## Data brief: band gap, density and volume per atom of crystals of space group P-4m2 that contain sulfur

Below are band gap, density and volume per atom of 9 crystals of space group P-4m2 that contain sulfur. None of the values is measured. They were computed in VASP 6.6.1 with LDA.

\begin{tabular}{lrrr}
\hline
crystal & band gap (eV) & density (g/cm³) & volume per atom (Å³) \\
\hline
Hg2SeS & 0.00 & 8.033 & 26.47 \\
CdPbS2 & 0.93 & 5.570 & 28.60 \\
ZrHfS4 & 0.59 & 5.657 & 19.47 \\
MgCdS2 & 2.02 & 3.633 & 22.95 \\
Zn2SeS & 1.59 & 4.986 & 20.13 \\
CdZnS2 & 1.36 & 4.735 & 21.21 \\
SiPbS4 & 0.45 & 4.493 & 22.39 \\
SiGeS4 & 1.21 & 3.104 & 20.41 \\
Cd2TeS & 0.39 & 5.635 & 28.33 \\
\hline
\end{tabular}

The density spans from 3.104 g/cm³ for SiGeS4 to 8.033 g/cm³ for Hg2SeS. The trend is negative. A higher density usually comes with a smaller band gap. Compare CdPbS2 with SiPbS4. The density of CdPbS2 is higher, at 5.570 g/cm³ against 4.493 g/cm³. The band gap of CdPbS2 is larger, at 0.93 eV against 0.45 eV. This breaks the trend.